### Computed estimated Vickers hardness, Poisson's ratio and mean nearest-neighbour distance for crystals that contain boron

Each row is one of 8 crystals that contain boron, and the columns give its estimated Vickers hardness, Poisson's ratio and mean nearest-neighbour distance as calculated with MACE-MPA-0 using MACE.

| crystal | structure | estimated Vickers hardness (GPa) | Poisson's ratio | mean nearest-neighbour distance (Å) |
|---|---|---|---|---|
| Al2B4PN5 | C222 | 17.86 | 0.2686 | 1.72 |
| B3SbP2 | Imm2 | 9.46 | 0.3048 | 2.03 |
| BAs | zinc blende | 11.92 | 0.3021 | 2.08 |
| Al2B3As5 | C2 | 6.26 | 0.2865 | 2.18 |
| AlBSbP | I2_12_12_1 | 4.54 | 0.3316 | 2.21 |
| AlB3Sb2As2 | Pm | 5.46 | 0.3174 | 2.22 |
| Ga4B2SbAsP4 | C222 | 4.57 | 0.3127 | 2.24 |
| Al2GaBSb4 | Pmm2 | 3.60 | 0.3181 | 2.56 |

Where the estimated Vickers hardness is higher, the mean nearest-neighbour distance is usually smaller. One pair that goes against it is BAs (estimated Vickers hardness 11.92 GPa, mean nearest-neighbour distance 2.08 Å) and B3SbP2 (estimated Vickers hardness 9.46 GPa, mean nearest-neighbour distance 2.03 Å). BAs has the higher estimated Vickers hardness, yet its mean nearest-neighbour distance is larger. The largest mean nearest-neighbour distance in the table belongs to Al2GaBSb4 (2.56 Å), the smallest to Al2B4PN5 (1.72 Å).